The table lists 12 crystals of two elements together with their net spin moment per atom and degree of spin polarisation near the Fermi level, as calculated with PBE+rVV10L in VASP. Before these calculations, we relaxed all structures with PBE.

```
crystal,structure,net moment per atom (μB),degree of spin polarisation (%)
TaMn,Cmmm,0.3,35.0
AlFe,CsCl type,0.3,76.4
FeCu4,R-3m,0.5,36.4
CoCu,R-3m,0.8,63.9
FePd4,R-3m,0.8,27.0
CrSb,NiAs type,1.4,31.9
FeAu4,R-3m,0.6,51.4
FeCo,CsCl type,2.3,56.6
FeCo,R-3m,2.1,66.6
ScCo2,cubic Laves,0.6,49.5
FeCo,Cmmm,2.1,58.1
MnGa,P4/mmm,1.2,28.7
```

At the top end of the degree of spin polarisation near the Fermi level column is AlFe (76.4 %), and at the bottom end is FePd4 (27.0 %). Put side by side, the net spin moment per atom and degree of spin polarisation near the Fermi level values show no clear pattern. The 5 crystals that contain cobalt have a mean degree of spin polarisation near the Fermi level of 58.9 %, compared with 41.0 % for the rest.